## Computed change in volume per atom, distance to the site's neighbours and density of states near the Fermi level for point defects in crystals that contain germanium

The following table presents calculated values of the change in volume per atom, distance to the site's neighbours and density of states near the Fermi level for 8 point defects in crystals that contain germanium. The calculations were performed in VASP with r2SCAN.

<table>
<tr><th>crystal</th><th>crystal structure</th><th>defect</th><th>change in volume (%)</th><th>mean distance to neighbours (Å)</th><th>DOS within 0.4 eV of the Fermi level (states/eV per atom)</th></tr>
<tr><td>Si3Ge2SnC2</td><td>Pm</td><td>25% P</td><td>6.773</td><td>2.3856</td><td>0.14</td></tr>
<tr><td>MnCo2Ge</td><td>Heusler</td><td>Re-doped, cell of 32 atoms</td><td>1.540</td><td>2.4722</td><td>0.34</td></tr>
<tr><td>Ge3Sn</td><td>P3m1</td><td>16.7% P</td><td>−2.050</td><td>2.5210</td><td>0.17</td></tr>
<tr><td>GeSn</td><td>P-3m1</td><td>25% P</td><td>−1.163</td><td>2.5416</td><td>0.19</td></tr>
<tr><td>SiGeSn2</td><td>R3m</td><td>6.25% Sb</td><td>0.783</td><td>2.6788</td><td>0.18</td></tr>
<tr><td>V3Ge</td><td>Pm-3n</td><td>Sb-doped, cell of 32 atoms</td><td>1.475</td><td>2.7290</td><td>1.14</td></tr>
<tr><td>Hf3Ge2</td><td>P4/mbm</td><td>16.7% Zr</td><td>0.708</td><td>2.8017</td><td>0.59</td></tr>
<tr><td>Nb5Ge3B</td><td>P6_3/mcm</td><td>16.7% Sb</td><td>2.471</td><td>2.9673</td><td>0.50</td></tr>
</table>

- In most cases, a higher density of states near the Fermi level is accompanied by a larger distance to the site's neighbours.
- Compared with SiGeSn2 with 6.25% Sb, Re-doped MnCo2Ge has the higher density of states near the Fermi level (0.34 states/eV per atom against 0.18 states/eV per atom) and nevertheless the smaller distance to the site's neighbours (2.4722 Å against 2.6788 Å), contrary to the tendency.
- The distance to the site's neighbours ranges from 2.3856 Å for Si3Ge2SnC2 with 25% P to 2.9673 Å for Nb5Ge3B with 16.7% Sb.
- Among the 4 crystals that contain tin, the distance to the site's neighbours averages 2.5317 Å, whereas the remaining crystals average 2.7426 Å.